Calculated density and maximum atomic spin moment for crystals that contain lanthanum

The following table contains calculated values: the density and maximum atomic spin moment of 11 crystals that contain lanthanum, obtained with PBE in VASP.

| crystal | structure | density (g/cm³) | max. spin moment of an atom (μB) |
|---|---|---|---|
| NaLaRu2O6 | Amm2 | 6.390 | 0.46 |
| LaGdCu2O4 | C2/m | 5.825 | 6.75 |
| LaCeBr6 | P-6 | 4.914 | 0.99 |
| La2TiBiO6 | P4/mmm | 6.937 | 0.23 |
| LaTiO3 | P3m1 | 5.775 | 0.87 |
| La2MnFeO6 | R-3 | 6.750 | 3.46 |
| LaFeBiO | P4/nmm | 8.119 | 2.69 |
| LaGdH6 | R-3m | 6.337 | 6.73 |
| La2TiAl3O9 | Cmmm | 5.765 | 0.97 |
| LaCrPO | P4/nmm | 5.595 | 2.12 |
| LaTi2NbO7 | Cmcm | 5.273 | 0.59 |

Knowing the maximum atomic spin moment of a crystal in this table does not allow a reliable estimate of its density. Of the crystals listed, LaFeBiO has the highest density, 8.119 g/cm³, and LaCeBr6 the lowest, 4.914 g/cm³.